Crystals of three elements: calculated formation energy, minimum direct gap and volume per atom

Collected here are the formation energy, minimum direct gap and volume per atom of 16 crystals of three elements. None of the values is taken from experiment, since each was obtained in an MS2 calculation with VASP.

| crystal | formation energy (eV/atom) | minimum direct gap (eV) | volume per atom (Å³) |
|---|---|---|---|
| MgSiO3 (Imm2) | -2.76 | 5.135 | 8.585 |
| YScO3 (P3m1) | -3.66 | 4.444 | 12.306 |
| YAlO3 (cubic perovskite) | -3.46 | 3.838 | 9.947 |
| HfGeO4 (I-4m2) | -2.66 | 3.612 | 12.296 |
| MgTiO3 (P4mm) | -2.87 | 3.526 | 12.310 |
| LaScO3 (P-6m2) | -3.38 | 2.192 | 18.587 |
| GeSnO4 (I-4m2) | -1.75 | 2.185 | 12.166 |
| PbTiO3 (P4mm) | -2.48 | 2.027 | 12.253 |
| ScGaN2 (Pmmn) | -1.06 | 1.890 | 10.455 |
| Cs2PbSe3 (C2/m) | -0.85 | 1.408 | 42.294 |
| CdPbSe2 (P-4m2) | -0.38 | 1.294 | 33.814 |
| CaP2C (R-3m) | -0.03 | 1.127 | 27.076 |
| Si3GeSn2 (Imm2) | 0.17 | 1.065 | 25.167 |
| MgHgSe2 (P-4m2) | -0.76 | 0.938 | 27.576 |
| HgPbSe2 (P-4m2) | -0.19 | 0.884 | 34.100 |
| Si7GeSn2 (Imm2) | 0.13 | 0.213 | 22.890 |

Of all the crystals listed, Si3GeSn2 shows the highest formation energy (0.17 eV/atom) and YScO3 the lowest (-3.66 eV/atom). On the whole, the formation energy is lower where the minimum direct gap is larger, even if not every pair of crystals follows this pattern. An exception to the trend appears when MgSiO3 is compared with YAlO3. The minimum direct gap of MgSiO3, 5.135 eV, is larger than that of YAlO3, 3.838 eV, and still its formation energy is higher, -2.76 eV/atom against -3.46 eV/atom. Although the minimum direct gap is almost identical for LaScO3 (2.192 eV) and GeSnO4 (2.185 eV), their formation energy differs markedly, at -3.38 eV/atom against -1.75 eV/atom.